For 13 point defects in crystals that contain iridium we calculated the distance to the site's neighbours and change in volume per atom with PBEsol, using the unnamed plane-wave code. The results are collected in the table below.

| crystal | crystal structure | defect | mean distance to neighbours (Å) | change in volume (%) |
|---|---|---|---|---|
| AlIr | CsCl type | 12.5% Ge | 2.593 | 1.0 |
| CaIrO3 | Cmcm | Ta-doped, cell of 30 atoms | 1.995 | 0.9 |
| Ir | fcc | Na-doped, cell of 27 atoms | 2.720 | 0.3 |
| Al6Cu3IrRu4 | Amm2 | 16.7% Ga | 2.756 | 0.2 |
| V3Ir | Pm-3n | 12.5% Pt | 2.663 | 0.2 |
| Sc4Ir7Si6 | Im-3m | Hf-doped, cell of 34 atoms | 2.851 | 0.1 |
| Al3Ir | P6_3/mmc | 4.17% Ga | 2.756 | 0.1 |
| IrGe4 | P3_121 | Ru-doped, cell of 30 atoms | 2.518 | -0.1 |
| TaAl4Ir5 | P4/mmm | Ti-doped, cell of 40 atoms | 2.835 | -0.2 |
| TiIrO4 | Cmmm | H-doped, cell of 24 atoms | 1.928 | -0.6 |
| Ir3Mo | P6_3/mmc | Ni-doped, cell of 24 atoms | 2.696 | -0.8 |
| CrIr3 | Cu3Au type | Co-doped, cell of 32 atoms | 2.636 | -0.8 |
| Ir5Sn7 | I4mm | Co-doped, cell of 36 atoms | 2.683 | -1.0 |

No clear relationship between the distance to the site's neighbours and the change in volume per atom is apparent in this table. The largest distance to the site's neighbours in the table is that of Hf-doped Sc4Ir7Si6 (2.851 Å), and the smallest is that of H-doped TiIrO4 (1.928 Å). Although their distances to the site's neighbours are nearly equal, at 2.663 Å for V3Ir with 12.5% Pt and 2.696 Å for Ni-doped Ir3Mo, the two crystals differ markedly in change in volume per atom: 0.2 % against -0.8 %.